## Germanium-doped crystals that contain nitrogen: calculated distance to the site's neighbours and substitution energy

Below are 9 germanium-doped crystals that contain nitrogen with their distance to the site's neighbours and substitution energy, as calculated using VASP with PBEsol.

```
crystal,crystal structure,defect,mean distance to neighbours (Å),substitution energy (eV)
GaAlN2,P3m1,"Ge-doped, cell of 32 atoms",1.96,2.503
AlGa5N6,P3m1,"Ge-doped, cell of 48 atoms",2.24,5.578
AlGaPN,P3m1,"Ge-doped, cell of 36 atoms",2.10,1.285
Al2GaInN4,Pm,"Ge-doped, cell of 32 atoms",1.89,1.735
B3PN2,P3m1,"Ge-doped, cell of 24 atoms",1.95,2.019
AlInSbN,R3m,"Ge-doped, cell of 28 atoms",2.50,-0.007
InAlN2,I-42d,"Ge-doped, +1.2% biaxial strain in the (001) plane, cell of 32 atoms",1.96,0.794
Al5InN6,P3m1,"Ge-doped, cell of 48 atoms",1.88,3.268
Al2GaIn2N5,R3m,"Ge-doped, cell of 30 atoms",1.88,-0.169
```

There is no evident trend linking distance to the site's neighbours to substitution energy in the data below. Defect energies here are for neutral defects, with atoms exchanged with the pure elements.